For 9 crystals of space group I4mm that contain oxygen, the table reports the density, minimum optical phonon frequency, volume per atom and band gap. These are calculated values: VASP was used with PBEsol throughout.

| crystal | density (g/cm³) | min. optical phonon at Γ (cm⁻¹) | volume per atom (Å³) | band gap (eV) |
|---|---|---|---|---|
| Na2InAgO2 | 4.93 | 34.5 | 16.89 | 0.000 |
| SrCeAlO4 | 6.20 | 114.3 | 12.20 | 0.000 |
| BaTiPbO4 | 7.39 | −104.5 | 14.64 | 1.564 |
| BaSrTi2O6 | 5.61 | −67.8 | 12.32 | 1.796 |
| BaTi2PbO6 | 7.02 | 57.1 | 12.69 | 1.907 |
| RbYTiO4 | 4.37 | −131.2 | 15.55 | 2.448 |
| LuMgScO4 | 6.64 | −210.6 | 11.00 | 2.664 |
| SrLaInO4 | 6.36 | −101.9 | 15.13 | 2.843 |
| LuYMgO4 | 7.27 | −134.4 | 11.49 | 3.205 |

Of all crystals in the table, SrCeAlO4 has the highest minimum optical phonon frequency (114.3 cm⁻¹) and LuMgScO4 the lowest (−210.6 cm⁻¹). The band gap and the minimum optical phonon frequency tend to run in opposite directions here: a larger band gap usually comes with a lower minimum optical phonon frequency. BaTi2PbO6 and BaTiPbO4 go against this tendency. The band gap of BaTi2PbO6 (1.907 eV) is larger than that of BaTiPbO4 (1.564 eV), yet its minimum optical phonon frequency (57.1 cm⁻¹) is higher than the minimum optical phonon frequency of BaTiPbO4 (−104.5 cm⁻¹).

Where a phonon frequency is listed with a minus sign, the frequency is imaginary. A structure with such a mode is not stable in the form shown here. These results do not tell whether every crystal listed can actually be made. Some are known only from calculations.